On the surface energy and mean nearest-neighbour distance of films with (100) faces that contain oxygen

For 15 films with (100) faces that contain oxygen, the table gives the surface energy and mean nearest-neighbour distance as calculated with rigid-ion Morse in LAMMPS.

```json
[
  {"crystal": "SnSiO4(100)", "crystal structure": "P-42_1m", "film": "4.4 Å", "surface energy (J/m²)": 1.30, "mean nearest-neighbour distance (Å)": 1.664},
  {"crystal": "TiSiO4(100)", "crystal structure": "Cmmm", "film": "6.2 Å", "surface energy (J/m²)": 1.76, "mean nearest-neighbour distance (Å)": 1.743},
  {"crystal": "Al2O3(100)", "crystal structure": "C2/m", "film": "17.2 Å", "surface energy (J/m²)": 1.73, "mean nearest-neighbour distance (Å)": 1.745},
  {"crystal": "MgSiO3(100)", "crystal structure": "C2/m", "film": "20.8 Å", "surface energy (J/m²)": 1.23, "mean nearest-neighbour distance (Å)": 1.757},
  {"crystal": "TiGeO4(100)", "crystal structure": "I-4m2", "film": "5.6 Å", "surface energy (J/m²)": 1.57, "mean nearest-neighbour distance (Å)": 1.811},
  {"crystal": "GeSnO4(100)", "crystal structure": "P-42_1m", "film": "6.9 Å", "surface energy (J/m²)": 2.04, "mean nearest-neighbour distance (Å)": 1.830},
  {"crystal": "ZrGeO4(100)", "crystal structure": "C2/m", "film": "5.6 Å", "surface energy (J/m²)": 1.19, "mean nearest-neighbour distance (Å)": 1.861},
  {"crystal": "GeO2(100)", "crystal structure": "rutile", "film": "20.1 Å", "surface energy (J/m²)": 2.10, "mean nearest-neighbour distance (Å)": 1.861},
  {"crystal": "TiO2(100)", "crystal structure": "P4_2/mnm", "film": "9.2 Å", "surface energy (J/m²)": 1.85, "mean nearest-neighbour distance (Å)": 1.883},
  {"crystal": "MgZnO2(100)", "crystal structure": "Ama2", "film": "8.2 Å", "surface energy (J/m²)": 1.34, "mean nearest-neighbour distance (Å)": 1.938},
  {"crystal": "ZrTiO4(100)", "crystal structure": "Pmma", "film": "9.7 Å", "surface energy (J/m²)": 1.70, "mean nearest-neighbour distance (Å)": 1.946},
  {"crystal": "SrCaTi2O6(100)", "crystal structure": "I-42m", "film": "8.1 Å", "surface energy (J/m²)": 1.56, "mean nearest-neighbour distance (Å)": 1.988},
  {"crystal": "SnO2(100)", "crystal structure": "I4/m", "film": "5.3 Å", "surface energy (J/m²)": 1.31, "mean nearest-neighbour distance (Å)": 1.990},
  {"crystal": "Sc2O3(100)", "crystal structure": "C2/m", "film": "16.9 Å", "surface energy (J/m²)": 1.71, "mean nearest-neighbour distance (Å)": 2.079},
  {"crystal": "Mg5ZnO6(100)", "crystal structure": "C2/m", "film": "6.4 Å", "surface energy (J/m²)": 1.10, "mean nearest-neighbour distance (Å)": 2.107}
]
```

- Of the crystals in the table, GeO2(100) has the highest surface energy, 2.10 J/m², and Mg5ZnO6(100) the lowest surface energy, 1.10 J/m².
- Between mean nearest-neighbour distance and surface energy, the values in the table reveal no clear connection.
- Averaged over the 3 crystals that contain magnesium, the surface energy is 1.22 J/m². Over the remaining crystals it is 1.65 J/m².
- Although the mean nearest-neighbour distance of Al2O3(100) (1.745 Å) is close to that of MgSiO3(100) (1.757 Å), their surface energies differ clearly, at 1.73 J/m² and 1.23 J/m².